## The mean nearest-neighbour distance, density and formation energy of crystals that contain selenium

In this example, UPET 0.3.1 and PET-OMat-S were used to calculate the mean nearest-neighbour distance, density and formation energy for 13 crystals that contain selenium, and the results are collected in the table below.

| crystal | mean nearest-neighbour distance (Å) | density (g/cm³) | formation energy (eV/atom) |
|---|---|---|---|
| Ba3SeS2 (P-3m1) | 3.25 | 4.408 | −2.07 |
| SnPb2Te2Se (Cm) | 3.08 | 7.274 | −0.41 |
| In4Se3S (Pm-3m) | 2.94 | 5.971 | −0.42 |
| CdSnPbSe3 (Cm) | 2.91 | 6.834 | −0.48 |
| Cd3Hg3Te5Se (P3m1) | 2.83 | 6.445 | −0.32 |
| CdSnTeSe (P3m1) | 2.81 | 5.121 | −0.36 |
| Mg2GeSe3 (P-3m1) | 2.78 | 4.564 | −0.87 |
| Cd3Se2S (C2/m) | 2.72 | 6.360 | −0.49 |
| MgCd3HgSe5 (Cm) | 2.65 | 5.395 | −0.66 |
| Mg3TeSe2 (P3m1) | 2.63 | 3.382 | −1.11 |
| Zn5Se4S (R3m) | 2.44 | 4.889 | −0.73 |
| NiSe (R3m) | 2.39 | 7.102 | −0.27 |
| BeSe (wurtzite) | 2.24 | 4.201 | −0.80 |

Among these crystals, NiSe has the highest formation energy (−0.27 eV/atom). The lowest value, −2.07 eV/atom, is found for Ba3SeS2. Next, compare density and formation energy. In this table, a higher density usually goes along with a higher formation energy.

Looking closely, CdSnPbSe3 and CdSnTeSe do not fit the pattern. The density is 6.834 g/cm³ for CdSnPbSe3 and 5.121 g/cm³ for CdSnTeSe, while the formation energy is −0.48 eV/atom for CdSnPbSe3 and −0.36 eV/atom for CdSnTeSe, so the formation energy of CdSnPbSe3 is lower. For a further exception, take SnPb2Te2Se and Cd3Hg3Te5Se. You would expect SnPb2Te2Se, with the higher density of 7.274 g/cm³ against 6.445 g/cm³, to follow the trend. Its formation energy, however, is lower: −0.41 eV/atom for SnPb2Te2Se compared with −0.32 eV/atom for Cd3Hg3Te5Se.